Table of volume per atom and band gap, crystals of three elements

Here are volume per atom and band gap of 10 crystals of three elements. Every number comes from a PBEsol calculation in the unnamed plane-wave code.

| crystal | structure | volume per atom (Å³) | band gap (eV) |
|---|---|---|---|
| Zr2Pb3S7 | I4/mmm | 24.5 | 0.3 |
| TlAgTe | Pnma | 26.8 | 0.5 |
| Rb3Cr2Cl9 | P6_3/mmc | 26.3 | 1.5 |
| TiMo3N4 | Pm-3m | 9.7 | 0.0 |
| Al3CoRu2 | Cmmm | 12.6 | 0.0 |
| GaAl3As4 | P-43m | 22.8 | 1.1 |
| Ti2SiC | R-3m | 12.7 | 0.0 |
| ThRhSi3 | I4mm | 17.2 | 0.0 |
| MgHgS2 | R3m | 23.9 | 0.7 |
| CaPd2Si2 | I4/mmm | 17.1 | 0.0 |

The volume per atom of TlAgTe (26.8 Å³) is close to that of Rb3Cr2Cl9 (26.3 Å³). Their band gap values, 0.5 eV and 1.5 eV, are not. As a rule, volume per atom and band gap go up together here: a larger volume per atom mostly comes with a larger band gap. Zr2Pb3S7 and GaAl3As4 do not fit the tendency. The volume per atom of Zr2Pb3S7 is larger (24.5 Å³ against 22.8 Å³), while its band gap is smaller (0.3 eV against 1.1 eV). For the 3 entries that contain silicon, the average band gap comes to 0.0 eV, and for the remainder to 0.6 eV.